Entries: 10 crystals that contain bromine. Columns: band gaps, as calculated with PBE in VASP 6.6.1. The mean atomic mass is not a calculated result. It follows from the formula.

| crystal | mean atomic mass (u) | band gap (eV) |
|---|---|---|
| In2TeBr4 (P3m1) | 96.7 | 0.0 |
| RbBr3 (R-3m) | 81.3 | 0.0 |
| AgBr3 (R-3m) | 86.9 | 0.0 |
| LuNb2Br3 (P6/mmm) | 100.1 | 0.0 |
| Lu2SiBr2 (P4mm) | 107.6 | 0.0 |
| Sn2HBr3 (Amm2) | 79.7 | 0.7 |
| B3Br (R-3) | 28.1 | 1.0 |
| KBr (Pmma) | 59.5 | 3.9 |
| RbBr (zinc blende) | 82.7 | 4.1 |
| Na2BrF (P4/mmm) | 36.2 | 4.5 |

The mean atomic mass tends to fall as the band gap rises, with some exceptions. The comparison between RbBr and Sn2HBr3 breaks the pattern. The band gap is 4.1 eV for RbBr and 0.7 eV for Sn2HBr3, but the mean atomic mass of RbBr, 82.7 u, is higher than the 79.7 u found for Sn2HBr3.